Computed ionisation energy and band gap for films with (11-20) faces

For 10 films with (11-20) faces, the ionisation energy and band gap were computed with SCAN in VASP, and the results appear in the table. The structures used here had first been relaxed with PBE.

```json
[
  {"crystal": "CsNaCl2(11-20)", "crystal structure": "R-3m", "film": "8.9 Å", "ionisation energy (eV)": 6.19, "band gap (eV)": 5.13},
  {"crystal": "Mg2ZnCdO4(11-20)", "crystal structure": "P3m1", "film": "6.7 Å", "ionisation energy (eV)": 5.96, "band gap (eV)": 1.93},
  {"crystal": "Ga2In3Sb2As3(11-20)", "crystal structure": "R3m", "film": "6.6 Å", "ionisation energy (eV)": 4.99, "band gap (eV)": 0.54},
  {"crystal": "Al2PN(11-20)", "crystal structure": "P3m1", "film": "3.5 Å", "ionisation energy (eV)": 5.96, "band gap (eV)": 2.95},
  {"crystal": "Al4GaP5(11-20)", "crystal structure": "R3m", "film": "7.8 Å", "ionisation energy (eV)": 5.97, "band gap (eV)": 1.68},
  {"crystal": "CsKBr2(11-20)", "crystal structure": "R-3m", "film": "7.5 Å", "ionisation energy (eV)": 5.51, "band gap (eV)": 4.23},
  {"crystal": "PbSnS2(11-20)", "crystal structure": "R-3m", "film": "8.4 Å", "ionisation energy (eV)": 4.73, "band gap (eV)": 1.31},
  {"crystal": "BN(11-20)", "crystal structure": "wurtzite", "film": "10.2 Å", "ionisation energy (eV)": 6.98, "band gap (eV)": 4.54},
  {"crystal": "Al2SbAs(11-20)", "crystal structure": "R3m", "film": "4.2 Å", "ionisation energy (eV)": 5.60, "band gap (eV)": 1.91},
  {"crystal": "CdHgTeSe(11-20)", "crystal structure": "R3m", "film": "9.1 Å", "ionisation energy (eV)": 5.49, "band gap (eV)": 1.10}
]
```

Where the band gap was larger, the ionisation energy was usually higher too. The tendency did not hold for CsKBr2(11-20) and Al4GaP5(11-20). Although CsKBr2(11-20) had the larger band gap, 4.23 eV against 1.68 eV, its ionisation energy was lower (5.51 eV against 5.97 eV). No crystal in the table exceeded the band gap of CsNaCl2(11-20), which came to 5.13 eV, and none fell below the 0.54 eV of Ga2In3Sb2As3(11-20).